Selected crystals that contain germanium and their calculated density, effective electron mass, minimum direct gap and mean nearest-neighbour distance

The table below lists the density, effective electron mass, minimum direct gap and mean nearest-neighbour distance of 9 crystals that contain germanium. All values were calculated with PBE in VASP.

```
crystal      structure  density (g/cm³)  electron mass (mₑ)  minimum direct gap (eV)  mean nearest-neighbour distance (Å)
GeCO4               Cc            3.232               0.838                     3.81                                1.515
Si2GeSnO8         P3m1            2.484               0.561                     2.87                                1.660
SiGe3N4O2           P1            4.052               0.370                     3.11                                1.746
GeO2                Cc            3.426               0.500                     3.34                                1.760
Zr2TiGeO8        P-4m2            5.440               0.399                     1.22                                1.977
CaMoGeO6          P312            4.400               0.783                     2.08                                1.977
Hf3GeO8           Cmmm            8.519               0.553                     2.39                                2.002
Ge8Te3Se3S2       Pmm2            5.330               0.203                     0.53                                2.629
Ge2Sn2Te3Se         Cm            5.938               0.215                     0.45                                2.852
```

Crystals with a larger minimum direct gap generally have a smaller mean nearest-neighbour distance, although the relation is not strict. One deviation concerns GeO2 and Si2GeSnO8. The minimum direct gap is larger for GeO2, at 3.34 eV against 2.87 eV, but the mean nearest-neighbour distance of GeO2, 1.760 Å, is larger than that of Si2GeSnO8, 1.660 Å. The mean nearest-neighbour distance ranges from 1.515 Å for GeCO4 to 2.852 Å for Ge2Sn2Te3Se. It is known that PBE commonly overestimates volumes by a small margin and correspondingly underestimates densities.